### The formation energy and density of states near the Fermi level of crystals of two elements

The table lists the formation energy and density of states near the Fermi level of 18 crystals of two elements, calculated with r2SCAN+D3(BJ) in the unnamed code.

| crystal | structure | formation energy (eV/atom) | DOS within 0.2 eV of the Fermi level (states/eV per atom) |
|---|---|---|---|
| TaAl5 | R32 | -0.213 | 0.2 |
| Al5Mo | R32 | -0.267 | 0.2 |
| LiAg | CsCl type | -0.175 | 0.3 |
| NbH5 | I4/m | 0.566 | 0.3 |
| TaC | rock salt | -0.753 | 0.3 |
| In3Cu2 | C2/m | 0.139 | 0.3 |
| RuS2 | rutile | -0.466 | 0.3 |
| MoN | P6_3/mmc | -0.556 | 0.3 |
| Hf4N3 | I4/mmm | -1.681 | 0.4 |
| MoN | I4/mmm | -0.286 | 0.4 |
| Li2Mg | Cmcm | -0.027 | 0.4 |
| IrO2 | fluorite | -0.488 | 0.5 |
| IrO2 | rutile | -0.949 | 0.5 |
| Ta5Te2 | I4/mmm | -0.217 | 0.6 |
| V2Sn | I4/mmm | -0.115 | 0.6 |
| CuIr | R-3m | 0.101 | 1.1 |
| CuIr | C2/m | 0.472 | 1.2 |
| YBr | P-3m1 | -1.500 | 1.4 |

Comparing the density of states near the Fermi level with the formation energy, no clear pattern appears in these data.